Data set on crystals of space group Imma that contain gallium, with band gap and lattice parameter b

The values below were calculated, not measured. They cover band gap and lattice parameter b for 7 crystals of space group Imma that contain gallium and were obtained with r2SCAN in the unnamed code.

```
crystal	band gap (eV)	b (Å)
MgGa2O4	3.4	5.90
GaInCdO4	1.7	6.41
MgAlGaO4	4.8	5.84
MgGaInO4	2.9	6.19
InGaZnO4	2.3	6.18
ScAlGa	0.0	5.32
ZnAlGaO4	3.9	5.83
```

Across these crystals, the band gap showed no clear dependence on the lattice parameter b. Of the crystals listed, 3 contain magnesium. Their mean band gap was 3.7 eV, that of the others 2.0 eV.